**Results for crystals that contain phosphorus: band gaps**

We calculate band gaps for 17 crystals that contain phosphorus with AM05, running VASP, and list the results below. Before these calculations, another method, r2SCAN, relaxes the crystal structures. Unlike the other columns, the mean atomic mass is read off the formula rather than computed.

```
crystal            mean atomic mass (u)  band gap (eV)
YPO4 (I4_1/amd)                   30.65            5.9
CsPH2O4 (P2_1/m)                  28.74            5.5
Cs2AsPH4O8 (Pm)                   31.48            4.5
Al2In2AsP3 (Cm)                   56.43            1.3
Y2MgP2Br2 (R3m)                   60.55            1.2
Al5AsP3N (Imm2)                   31.68            1.1
Zn2Si2As3P (C2)                   55.33            1.1
Al2Ga4P3N3 (C222)                 38.98            1.0
AlIn5P6 (Cm)                      65.58            0.9
HgP4 (P2_1/c)                     64.90            0.6
CdP4 (P2_1/c)                     47.26            0.4
Y2ZnP2Br2 (R3m)                   66.42            0.1
In5AsP3N (Imm2)                   75.60            0.0
Zr2Hf4P5C (Cm)                    88.61            0.0
KSrNbPO6 (F-43m)                  34.66            0.0
Ga5SbAs3P (R3m)                   72.61            0.0
TaNbP2 (P3m1)                     83.95            0.0
```

The table shows the mean atomic mass mostly running against the band gap: larger band gap, lower mean atomic mass. Compare AlIn5P6 with KSrNbPO6: the band gap of AlIn5P6 is larger (0.9 eV against 0.0 eV), and still its mean atomic mass is higher, at 65.58 u against 34.66 u. The 4 crystals that contain oxygen have a mean band gap of 4.0 eV. The others average 0.6 eV.